For 8 crystals that contain silver, the table gives density of states near the Fermi level, elastic constant C12 and minimum optical phonon frequency as calculated with PBEsol in VASP 6.6.1. The mean atomic mass is not a calculated result but follows from the formula.

```
crystal       structure  DOS within 0.2 eV of the Fermi level (states/eV per atom)  C12 (GPa)  min. optical phonon at Γ (cm⁻¹)  mean atomic mass (u)
AlCu2Ag           F-43m                                                        0.3        138                              137                 65.49
NiCu2Ag           P-3m1                                                        0.5        136                               63                 73.41
Al2NiAgRu          I4mm                                                        0.4        122                              110                 64.32
CuAg2Sn         Heusler                                                        0.2        108                               96                 99.50
TiCuAg             P3m1                                                        0.8         99                               75                 73.09
CoAg2Sn2          P-6m2                                                        0.4         86                               82                102.42
ScAg4              I4/m                                                        0.3         85                              108                 95.29
AlAgGe     half-Heusler                                                        0.2         76                              116                 69.16
```

At 137 cm⁻¹, the minimum optical phonon frequency of AlCu2Ag is the highest in the table. At 63 cm⁻¹, that of NiCu2Ag is the lowest. Minimum optical phonon frequency and density of states near the Fermi level tend to move in opposite directions, a higher minimum optical phonon frequency mostly paired with a lower density of states near the Fermi level. One exception is AlCu2Ag. Its minimum optical phonon frequency is higher than that of CuAg2Sn, 137 cm⁻¹ against 96 cm⁻¹, but its density of states near the Fermi level is higher, 0.3 states/eV per atom against 0.2 states/eV per atom. Averaged over the 3 crystals that contain aluminium, the minimum optical phonon frequency is 121 cm⁻¹, against 85 cm⁻¹ for the others.